# Calculated refractive index, mean nearest-neighbour distance and birefringence of crystals of space group I4_1/amd

We calculated the refractive index, mean nearest-neighbour distance and birefringence of 17 crystals of space group I4_1/amd with PBEsol, using VASP. The results are given in the table. The mean atomic mass follows directly from the formula and was not calculated.

| crystal | mean atomic mass (u) | long-wavelength refractive index | mean nearest-neighbour distance (Å) | birefringence, extraordinary less ordinary index |
|---|---|---|---|---|
| ScPO4 | 23.3 | 1.960 | 1.65 | 0.14 |
| Li3BN2 | 9.9 | 1.975 | 1.69 | -0.02 |
| LuPO4 | 45.0 | 1.843 | 1.67 | 0.10 |
| SrCrO4 | 33.9 | 1.843 | 1.79 | 0.13 |
| SrCl2 | 52.8 | 1.561 | 2.87 | 0.00 |
| HfTiO4 | 48.4 | 2.240 | 1.85 | 0.20 |
| MgMoO4 | 30.7 | 1.896 | 1.81 | 0.05 |
| BiVO4 | 54.0 | 2.413 | 1.83 | 0.37 |
| VInO4 | 38.3 | 2.200 | 1.78 | 0.14 |
| ScSbO4 | 38.5 | 2.205 | 1.93 | 0.24 |
| LuTaO4 | 70.0 | 1.998 | 1.91 | 0.13 |
| HfO2 | 70.2 | 2.035 | 2.05 | -0.02 |
| ScNO4 | 20.5 | 2.052 | 1.50 | 0.30 |
| ScAsO4 | 30.6 | 2.059 | 1.78 | 0.18 |
| SiGeO4 | 27.5 | 2.043 | 1.67 | 0.01 |
| SiO2 | 20.0 | 1.804 | 1.77 | 0.02 |
| LuNbO4 | 55.3 | 2.032 | 1.90 | 0.16 |

Where the refractive index is higher, the birefringence is usually higher too. HfO2 and SrCrO4 go against this tendency. The refractive index of HfO2 is higher (2.035 against 1.843), yet its birefringence is lower (-0.02 against 0.13).

SiGeO4 and ScPO4 likewise depart from the trend. Of the two, SiGeO4 has the higher refractive index (2.043 and 1.960). The birefringence of SiGeO4 (0.01) is nonetheless lower than that of ScPO4 (0.14). With almost equal refractive indices (2.059 and 2.043), ScAsO4 and SiGeO4 still differ in birefringence: 0.18 against 0.01. For the 4 crystals that contain scandium, the mean birefringence is 0.21, against 0.10 for the rest.